Computed minimum direct gaps of selected crystals that contain antimony

For 11 crystals that contain antimony, the minimum direct gaps were calculated with HSE06 using VASP, and the results are collected in the table below. The geometries come from an earlier relaxation with r2SCAN. Unlike the other columns, the mean atomic mass was not calculated. It is fixed by the formula of each crystal.

| crystal | minimum direct gap (eV) | mean atomic mass (u) |
|---|---|---|
| Al3InSb4 (I-42m) | 1.67 | 85.4 |
| GaIn2Sb2As (Imm2) | 0.16 | 103.0 |
| In3CuSb2S2 (P-4m2) | 0.20 | 89.5 |
| GaInSb2 (Pmn2_1) | 0.48 | 107.0 |
| SrCuSb (P6_3/mmc) | 0.97 | 91.0 |
| Li3SbS4 (I-43m) | 3.01 | 33.9 |
| NaLi2LaSb2 (P-3m1) | 1.37 | 69.9 |
| Ga6Sb5P (Pmm2) | 0.64 | 88.2 |
| Al3SbAsP (Cm) | 1.49 | 51.4 |
| FeSbO2F2 (C2/c) | 2.32 | 41.3 |
| AlGa3SbAs3 (Cm) | 1.18 | 72.8 |

The minimum direct gap and the mean atomic mass broadly move in opposite directions. A crystal with a larger minimum direct gap will usually have a lower mean atomic mass, though not always. Al3InSb4 and NaLi2LaSb2 go against this tendency. The minimum direct gap is larger for Al3InSb4 (1.67 eV) than for NaLi2LaSb2 (1.37 eV), whereas the mean atomic mass of Al3InSb4, 85.4 u, is higher than that of NaLi2LaSb2, 69.9 u.